Calculations with rigid-ion Morse in LAMMPS gave the bulk modulus, mean nearest-neighbour distance and Debye temperature of 8 crystals that contain oxygen, which are listed here.

```
crystal            bulk modulus (GPa)  mean nearest-neighbour distance (Å)  elastic Debye temperature (K)
Zn4SiGeO8 (I-4)                137.01                                1.747                            426
Mg4ZrTiO8 (C2/m)               145.67                                1.994                            606
MgZnGe4O10 (Amm2)              186.24                                1.824                            619
Ba4Si3GeO12 (P1)                38.31                                1.814                            274
Zr2GeO6 (C222)                  86.44                                1.845                            201
MgO (rock salt)                168.55                                2.120                            836
BaMgMnO3 (Imm2)                 96.44                                2.177                            407
SnSiO4 (C2)                     46.88                                1.683                            296
```

MgO shows the highest Debye temperature, 836 K, while Zr2GeO6 shows the lowest Debye temperature, 201 K. The bulk modulus is mostly higher where the Debye temperature is higher, though not in every case. The tendency does not hold for Ba4Si3GeO12 and Zr2GeO6. The Debye temperature of Ba4Si3GeO12 is higher, 274 K against 201 K, but its bulk modulus, 38.31 GPa, is lower than that of Zr2GeO6, 86.44 GPa. For the 4 crystals that contain magnesium, the mean Debye temperature is 617 K. For the remaining crystals it is 299 K.